## Crystals of space group Amm2 that contain silicon: density and mean nearest-neighbour distance

For 16 crystals of space group Amm2 that contain silicon I calculated the density and mean nearest-neighbour distance with PBE, using Quantum ESPRESSO 7.5, and collected the results in the table below. Unlike the other columns, the mean atomic mass is simply worked out from the formula. Volumes calculated with PBE are usually slightly too large, and the densities slightly too low. These numbers do not show which of the crystals can be made. Some of them have so far only been described on paper.

| crystal | mean atomic mass (u) | density (g/cm³) | mean nearest-neighbour distance (Å) |
|---|---|---|---|
| Si6GeSn | 45.0 | 3.32 | 2.4198 |
| Si3SnC4 | 31.4 | 4.39 | 1.9248 |
| ZrHf2SiO8 | 50.4 | 7.42 | 1.9182 |
| HfTi4Nb5Si6 | 62.7 | 6.53 | 2.6027 |
| Nb6SiC2N3 | 54.3 | 7.40 | 2.2663 |
| Pd2Pt4Si3 | 119.7 | 13.53 | 2.4563 |
| CoWSi | 90.3 | 12.13 | 2.4223 |
| Si3Ge4Sn | 61.7 | 4.30 | 2.4529 |
| SiC7 | 14.0 | 3.36 | 1.5967 |
| Hf2Co3Si3Ge | 76.7 | 9.04 | 2.4279 |
| NiWSi | 90.2 | 11.96 | 2.4305 |
| RuMoSi2Ge2 | 66.4 | 7.68 | 2.6394 |
| TiTaSi4 | 56.9 | 6.44 | 2.5188 |
| Li8SiGeO8 | 15.8 | 2.76 | 1.8207 |
| Ni2Pt4Si3 | 109.1 | 13.29 | 2.3769 |
| Zr2VRu3Si3 | 69.0 | 7.51 | 2.5281 |

In this set, Pd2Pt4Si3 has the highest density, 13.53 g/cm³, and Li8SiGeO8 the lowest, 2.76 g/cm³. There is a general tendency for the mean atomic mass to be higher when the density is higher, but it is a tendency, not a strict rule.

Compare ZrHf2SiO8 with Si3Ge4Sn. Although ZrHf2SiO8 has the higher density, 7.42 g/cm³ against 4.30 g/cm³, its mean atomic mass of 50.4 u is lower than that of Si3Ge4Sn, 61.7 u. Si3Ge4Sn is less dense than ZrHf2SiO8 despite having heavier atoms. With a volume per atom of 23.8 Å³ against 11.3 Å³, the extra room explains the difference. The 3 crystals that contain tin have a mean density of 4.00 g/cm³, and the rest have a mean of 8.39 g/cm³.